### Ionisation energy and minimum direct gap of films that contain antimony

Using SIESTA 5.4.2 at the revPBE level, the ionisation energy and minimum direct gap were computed for 8 films that contain antimony, and the table below reports them. These calculations start from structures relaxed in a preceding step with PBE.

```
crystal            crystal structure   film  ionisation energy (eV)  minimum direct gap (eV)
BaCd2BiSb(11-20)                P3m1  9.9 Å                   3.388                    0.610
Ga5Sb4As(100)                  I-4m2  6.5 Å                   4.421                    0.301
AlGaIn2Sb4(11-20)                R3m  6.8 Å                   4.501                    0.557
Al4InSb5(11-20)                  R3m  8.9 Å                   4.590                    1.285
Ga3Sb2As(11-20)                 P3m1  4.3 Å                   4.784                    1.570
Ga2SbAs(11-20)                   R3m  4.2 Å                   4.833                    1.657
AlGa2Sb2As(11-20)               P3m1  4.3 Å                   4.858                    1.618
Al4SbAsP2(11-20)                 R3m  4.1 Å                   5.384                    1.988
```

Among all entries, Al4SbAsP2(11-20) shows the highest ionisation energy and BaCd2BiSb(11-20) the lowest ionisation energy, with values of 5.384 eV and 3.388 eV respectively. Across the table, crystals with a higher ionisation energy mostly have a larger minimum direct gap as well, although the link is not strict.

The comparison between Ga5Sb4As(100) and BaCd2BiSb(11-20) departs from this pattern, since Ga5Sb4As(100) has the higher ionisation energy, 4.421 eV against 3.388 eV, while its minimum direct gap is smaller, 0.301 eV against 0.610 eV. Averaged over the 5 crystals that contain arsenic, the ionisation energy is 4.856 eV. For the rest of the table the mean is 4.160 eV.